The table lists the lattice parameter a and density of 10 crystals of space group P4/nmm that contain nitrogen, calculated with r2SCAN in the unnamed code. The column of mean atomic mass follows from composition alone.

| crystal | a (Å) | density (g/cm³) | mean atomic mass (u) |
|---|---|---|---|
| TiTa2N | 3.1592 | 12.45 | 105.9 |
| TaCrN | 2.9947 | 12.40 | 82.3 |
| ZrHfN2 | 3.2230 | 10.45 | 74.4 |
| NbCr2WN2 | 2.9788 | 10.44 | 68.1 |
| NbCrN | 3.0088 | 7.92 | 53.0 |
| GaInN2 | 3.1777 | 7.91 | 53.1 |
| TiInN2 | 3.1142 | 7.08 | 47.7 |
| YInN2 | 3.4208 | 7.02 | 57.9 |
| CaPdBN | 3.7658 | 5.29 | 42.8 |
| CaNiBN | 3.5006 | 4.40 | 30.9 |

- As a rule, though with exceptions, the crystals with a higher density have a smaller lattice parameter a.
- The tendency does not hold for TiTa2N and NbCr2WN2. The density of TiTa2N is higher, 12.45 g/cm³ against 10.44 g/cm³, but its lattice parameter a, 3.1592 Å, is larger than that of NbCr2WN2, 2.9788 Å.
- Of the crystals listed, CaPdBN has the largest lattice parameter a (3.7658 Å) and NbCr2WN2 the smallest lattice parameter a (2.9788 Å).